# Comparison of point defects in crystals that contain nitrogen by outward shift of the neighbours, maximum gap near the Fermi level and maximum shift of a host atom

We calculated the outward shift of the neighbours, maximum gap near the Fermi level and maximum shift of a host atom of 10 point defects in crystals that contain nitrogen with PBEsol in Quantum ESPRESSO and list the results below.

```
crystal,crystal structure,defect,mean outward shift of neighbours (Å),max. gap near the Fermi level (eV),max. shift of a host atom (Å)
GaAl3N4,P-43m,"N vacancy, cell of 31 atoms",-0.027,2.48,0.1
Si3N4,I-43d,"N vacancy, cell of 27 atoms",-0.064,1.85,0.1
SiGe5N8,Pm,"Si-on-Ge antisite (site 1 of 5), cell of 28 atoms",-0.080,2.53,0.1
Y2Sc2InN5,Cm,"In-on-Sc antisite (site 1 of 2), cell of 30 atoms",0.073,1.15,0.1
Sc4InN5,R-3m,"N vacancy (site 2 of 3), cell of 29 atoms",0.101,0.60,0.1
Sc2Al2InN5,R-3m,"Al-on-In antisite, cell of 40 atoms",-0.124,1.33,0.1
AlBN2,P3m1,"B-on-N antisite (next to 1 Al and 3 B), cell of 36 atoms",0.063,2.24,0.1
Sc2Al3GaN6,Cm,"N vacancy (next to 1 Al, 1 Ga and 2 Sc), cell of 35 atoms",-0.102,1.35,0.1
SiGeN2O,Cm,"Ge-on-Si antisite, cell of 30 atoms",0.094,3.58,0.2
ScAl2In3N6,P3m1,"N vacancy (site 2 of 6), cell of 35 atoms",-0.059,0.82,0.2
```

Knowing the maximum gap near the Fermi level of a crystal in this set says little about its maximum shift of a host atom.